Crystals that contain yttrium: computed band gaps

For 12 crystals that contain yttrium, the band gaps given here come from LAK calculations run in VASP. Before these calculations, all structures had been relaxed with PBEsol. The mean atomic mass is not a calculated result but follows from the formula.

\begin{tabular}{lrrr}
\hline
crystal & structure & band gap (eV) & mean atomic mass (u) \\
\hline
Y2Sc2Al3N7 & Cm & 1.622 & 31.9 \\
YScAlN3 & C2/m & 1.121 & 33.8 \\
KYO2 & R-3m & 4.633 & 40.0 \\
Y3AlGa2N6 & Cm & 2.377 & 43.1 \\
Y6AlGaN8 & P3m1 & 1.726 & 46.4 \\
Y2HfGeO7 & Cm & 4.848 & 49.2 \\
LiYInP2 & Pmmm & 0.000 & 54.5 \\
YAlCu & P-62m & 0.000 & 59.8 \\
DyYN2 & P4/mmm & 0.000 & 69.9 \\
LuYN2 & P4/mmm & 0.773 & 73.0 \\
La3YC & Pm-3m & 0.000 & 103.5 \\
YHf2 & R-3m & 0.000 & 148.6 \\
\hline
\end{tabular}

Where the mean atomic mass is higher, the band gap is mostly smaller. Compare Y2HfGeO7 with Y2Sc2Al3N7: the mean atomic mass is 49.2 u against 31.9 u, while the band gap is 4.848 eV against 1.622 eV, so the band gap of Y2HfGeO7 is larger despite its higher mean atomic mass. Another counterexample comes from LuYN2, whose mean atomic mass (73.0 u) is higher than that of LiYInP2 (54.5 u). Its band gap, however, is larger, at 0.773 eV versus 0.000 eV for LiYInP2.